**Mean nearest-neighbour distance and band gap for crystals of space group P-43m that contain tin**

Calculated values of mean nearest-neighbour distance and band gap are reported here for 16 crystals of space group P-43m that contain tin. They were obtained with the unnamed plane-wave code at the r2SCAN level. The mean atomic mass is fixed by the chemical formula and is therefore not a result of the calculations.

```
crystal	mean nearest-neighbour distance (Å)	band gap (eV)	mean atomic mass (u)
Y4Pt4Ge3Sn	2.79	0.00	123
Y4Pt4GeSn3	2.83	0.00	130
Cu4Sn4AsP3	2.68	0.00	75
Ge5Sn3	2.56	0.00	90
Sn7C	2.51	0.00	105
In7Au4Sn	2.85	0.00	143
Ge3Sn5	2.69	0.00	101
Si4GeSn3	2.51	0.21	68
Sc4Au4GeSn3	2.76	0.26	116
Sc4Au4Ge3Sn	2.71	0.34	109
Zr4Ni3PdSn4	2.66	0.36	94
Si7Sn	2.40	0.39	39
Si4Ge3Sn	2.44	0.42	56
Si5Sn3	2.48	0.69	62
ZrSn3C4	2.19	2.09	62
Hf3SnO8	2.06	4.71	65
```

Across the table, the mean nearest-neighbour distance is largest for In7Au4Sn (2.85 Å) and smallest for Hf3SnO8 (2.06 Å). In most cases, a crystal whose mean atomic mass is higher also has a mean nearest-neighbour distance that is larger. A comparison of Sn7C and Cu4Sn4AsP3 runs against this tendency. Sn7C has the higher mean atomic mass of the two (105 u against 75 u), while its mean nearest-neighbour distance (2.51 Å) is smaller than that of Cu4Sn4AsP3 (2.68 Å). Hf3SnO8 and Si4Ge3Sn also run counter to the trend: although the mean atomic mass of Hf3SnO8 is higher (65 u compared with 56 u), its mean nearest-neighbour distance, at 2.06 Å, is smaller than that of Si4Ge3Sn, at 2.44 Å.